**Point defects in crystals that contain oxygen: change in volume per atom and maximum gap near the Fermi level**

Table of change in volume per atom and maximum gap near the Fermi level for 18 point defects in crystals that contain oxygen. The calculations were done in Quantum ESPRESSO 7.5 with PBE.

| crystal | crystal structure | defect | change in volume (%) | max. gap near the Fermi level (eV) |
|---|---|---|---|---|
| Zn2CdO3 | P3m1 | Ga-doped, cell of 24 atoms | -2.2 | 0.202 |
| WMoO6 | P4/mmm | Nb-doped, cell of 32 atoms | 1.2 | 0.223 |
| VCrO4 | Cmcm | 25% Mo | 2.3 | 0.507 |
| Rb2Sn2O3 | R-3m | Ba-doped, cell of 28 atoms | -3.6 | 0.977 |
| MgZn2O3 | P3m1 | Sb-doped, cell of 36 atoms | 4.0 | 1.087 |
| ZnBeO2 | I-42d | Au-doped, cell of 32 atoms | 6.1 | 1.369 |
| LaCuSO | P4/nmm | 25% As | 2.3 | 1.465 |
| Mg3ZnO4 | P4/mmm | F-doped, +1.6% biaxial strain in the (001) plane, cell of 32 atoms | 1.9 | 1.709 |
| SrTiO3 | cubic perovskite | 14.3% La | 0.2 | 2.078 |
| SiGe3O8 | P2/m | 16.7% Al | -0.4 | 2.412 |
| KLaTi2O6 | Amm2 | In-doped, cell of 30 atoms | 3.7 | 2.495 |
| BaZr2PbO6 | Pmm2 | 8.33% F | 0.6 | 2.572 |
| Mg5ZnO6 | P31m | 6.67% Ga | 1.1 | 2.638 |
| BaZrO3 | Cmmm | 16.7% Nb, +1.2% biaxial strain in the (110) plane | -0.7 | 2.746 |
| HfSi2SnO8 | I-4m2 | Sc-doped, cell of 48 atoms | 0.3 | 2.787 |
| ZrO2 | P2_1/c | 12.5% Nb | -0.8 | 3.019 |
| HfO2 | P2_1/c | 6.25% N | 0.7 | 3.246 |
| SiO2 | I-42d | Ag-doped, cell of 24 atoms | 4.4 | 4.161 |

Au-doped ZnBeO2 comes out with the largest change in volume per atom, 6.1 %. The smallest change in volume per atom belongs to Ba-doped Rb2Sn2O3, at -3.6 %. Knowing the change in volume per atom here doesn't tell you much about the maximum gap near the Fermi level.